# Volume per atom, density and formation energy of crystals of space group Ama2

We collect here the volume per atom, density and formation energy of 9 crystals of space group Ama2. PBEsol calculations in GPAW 26.7.0 provide every value.

```
crystal    volume per atom (Å³)  density (g/cm³)  formation energy (eV/atom)
CuGeP2                   18.516            4.442                      -0.053
ZnIn2S4                  23.362            4.298                      -0.642
SiC                      11.111            2.996                       0.723
ZnGa2S4                  20.667            3.823                      -0.737
TaW                      16.957           17.861                       0.087
LiGa2CuS4                19.115            3.672                      -0.764
CuInS2                   20.808            4.838                      -0.490
MnCu2Sn                  13.953            8.948                       0.096
Mn2CuSn                  13.687            8.861                       0.123
```

Of all entries, SiC shows the highest formation energy (0.723 eV/atom), while LiGa2CuS4 shows the lowest (-0.764 eV/atom). As a rule, the crystals with the higher formation energy show the smaller volume per atom. ZnIn2S4 and LiGa2CuS4 run against this trend: ZnIn2S4 has the higher formation energy (-0.642 eV/atom against -0.764 eV/atom), yet its volume per atom is larger, 23.362 Å³ against 19.115 Å³. A mean formation energy of -0.658 eV/atom characterizes the 4 crystals that contain sulfur, while the remaining crystals average 0.195 eV/atom.